**Maximum shift of a host atom and defect formation energy of point defects in crystals that contain silicon**

This table contains 8 point defects in crystals that contain silicon. Their maximum shift of a host atom and defect formation energy were not taken from experiment but calculated with PET-OMAD-S in UPET 0.3.1.

| crystal | crystal structure | defect | max. shift of a host atom (Å) | defect formation energy (eV) |
|---|---|---|---|---|
| Si3GeSn2 | P3m1 | Sn vacancy (site 2 of 2), cell of 23 atoms | 0.57 | -0.082 |
| TiSi2 | Cmcm | H interstitial, cell of 31 atoms | 0.17 | 0.760 |
| Si4GeC3 | P-43m | C interstitial, cell of 33 atoms | 1.87 | 1.397 |
| HfTaSi2 | R-3m | Ta vacancy, cell of 27 atoms | 0.37 | 1.510 |
| TiTa2Si4Ge2 | C2 | Si vacancy (next to 2 Ge, 7 Si, 2 Ta and 3 Ti), cell of 26 atoms | 0.11 | 2.109 |
| Si5GeC6 | P3m1 | C vacancy (site 4 of 6), cell of 47 atoms | 0.08 | 3.281 |
| Nb10Si6C | P-31m | Nb vacancy (site 3 of 3), cell of 33 atoms | 0.10 | 3.566 |
| HfSiS | P4/nmm | Hf vacancy, cell of 23 atoms | 0.09 | 4.117 |

The maximum shift of a host atom and the defect formation energy largely run in opposite directions: the higher the defect formation energy, the smaller the maximum shift of a host atom in most cases. One deviation is found for the C interstitial in Si4GeC3 and the Sn vacancy in Si3GeSn2. The defect formation energy is 1.397 eV for the C interstitial in Si4GeC3 and -0.082 eV for the Sn vacancy in Si3GeSn2, while the maximum shift of a host atom is 1.87 Å and 0.57 Å, so the maximum shift of a host atom of the C interstitial in Si4GeC3 is larger despite its higher defect formation energy.

Only neutral defects are included, and their energies are taken relative to the pure elements with which atoms are exchanged.